Calculations with PBE+D3(BJ) in VASP supply the energy above the bulk, mean nearest-neighbour distance and minimum direct gap of the 9 sheets that contain tellurium gathered in the following table.

```
crystal               form  energy above the bulk (J/m²)  mean nearest-neighbour distance (Å)  minimum direct gap (eV)
GaTeCl            3 layers                         0.269                                 2.35                      2.2
ZrHfTeO3          2 layers                         0.389                                 2.18                      1.3
Bi2Sb2TeSe4S  single layer                         0.399                                 2.83                      1.1
PtSiTeSe2S    single layer                         0.498                                 2.43                      1.1
ScSb3Te5Se    single layer                         0.458                                 2.86                      0.9
As2Te3        single layer                         0.564                                 2.73                      0.9
Bi2Sb4Te7Se2  single layer                         0.436                                 3.00                      0.8
InSb3Te6      single layer                         0.472                                 2.99                      0.7
Bi2Sb2Te4SeS      2 layers                         0.484                                 2.94                      0.4
```

Of the crystals listed, Bi2Sb4Te7Se2 has the largest mean nearest-neighbour distance, 3.00 Å, and ZrHfTeO3 the smallest, 2.18 Å. A larger mean nearest-neighbour distance is, for the most part, accompanied by a smaller minimum direct gap. Against this tendency, Bi2Sb4Te7Se2 has a larger mean nearest-neighbour distance than Bi2Sb2Te4SeS (3.00 Å against 2.94 Å) but a larger minimum direct gap (0.8 eV against 0.4 eV).